# Densities of states near the Fermi level of crystals that contain chlorine

This entry gives densities of states near the Fermi level for 13 crystals that contain chlorine. The values come from PBE calculations in GPAW 26.7.0. Geometries were not relaxed here. They were taken from a relaxation with PBEsol. Mean atomic mass comes from the formula alone, not from the calculations.

| crystal | DOS within 0.2 eV of the Fermi level (states/eV per atom) | mean atomic mass (u) |
|---|---|---|
| Ba2Hf2SiCl5 (Immm) | 0.267 | 83.70 |
| Li3WCl6 (Fm-3m) | 0.926 | 41.74 |
| K2TaCl6 (Fm-3m) | 0.811 | 52.43 |
| Fe2AsCl (P-6m2) | 0.920 | 55.52 |
| Ca2Hf2SnCl5 (Immm) | 0.318 | 73.31 |
| RbSn2PCl6 (P4/mmm) | 1.414 | 56.66 |
| LiAg2Cl6 (P321) | 0.560 | 48.38 |
| BaMgBiCl (P4/nmm) | 0.269 | 101.52 |
| SnPbPCl (R3m) | 0.066 | 98.08 |
| BaHfPCl (R3m) | 0.338 | 95.56 |
| Fe2Sb2P3Cl3 (Pmm2) | 0.591 | 55.45 |
| K2OsBr2Cl4 (Imm2) | 0.546 | 63.34 |
| NaAuCl2 (Amm2) | 0.082 | 72.72 |

For density of states near the Fermi level, the top value is 1.414 states/eV per atom, for RbSn2PCl6. The bottom value is 0.066 states/eV per atom, for SnPbPCl. The density of states near the Fermi level mostly runs against the mean atomic mass. A higher mean atomic mass tends to mean a lower density of states near the Fermi level. RbSn2PCl6 goes against this: its mean atomic mass is higher than that of LiAg2Cl6 (56.66 u against 48.38 u), yet its density of states near the Fermi level is higher (1.414 states/eV per atom against 0.560 states/eV per atom).

Whether each crystal can be made is not shown by calculations like these. Some may exist only on paper.